**Computed volume per atom and density, crystals of space group C2/m that contain silicon**

Below are the volume per atom and density for 16 crystals of space group C2/m that contain silicon. All values are my own calculations, done with LDA in SIESTA.

| crystal | volume per atom (Å³) | density (g/cm³) |
|---|---|---|
| SiSn3Se8 | 24.66 | 5.70 |
| Hf3SiSe8 | 22.91 | 7.22 |
| Ti3SiSe8 | 20.64 | 5.39 |
| Si4Ge3 | 18.75 | 4.18 |
| Cd3Os4Si3 | 14.62 | 13.43 |
| NbWSi2Ge2 | 14.44 | 9.16 |
| HfWSi4 | 14.33 | 9.17 |
| NiWSi4 | 13.82 | 7.11 |
| CoNiSi4 | 12.42 | 5.12 |
| Li3Os4Si3 | 11.86 | 12.13 |
| SiGePb2O8 | 11.14 | 7.99 |
| Zr5SiN6 | 11.09 | 7.09 |
| Hf2SiGeO8 | 10.32 | 7.85 |
| Si3Ge2SnN8 | 9.61 | 5.68 |
| Si3SnO8 | 8.69 | 5.27 |
| Si3CO8 | 7.40 | 4.20 |

I get the largest volume per atom for SiSn3Se8, at 24.66 Å³, and the smallest volume per atom for Si3CO8, at 7.40 Å³. I see no clear relation between volume per atom and density in this table. Reminder for myself: density equals mean atomic mass divided by volume per atom, and with u and Å³ the conversion factor to g/cm³ is 1.6605. Cd3Os4Si3 and NbWSi2Ge2 have nearly the same volume per atom (14.62 Å³ and 14.44 Å³) but clearly different densities: 13.43 g/cm³ and 9.16 g/cm³.

Calculations of this kind leave open whether all these crystals can be made. Some of them exist only on paper.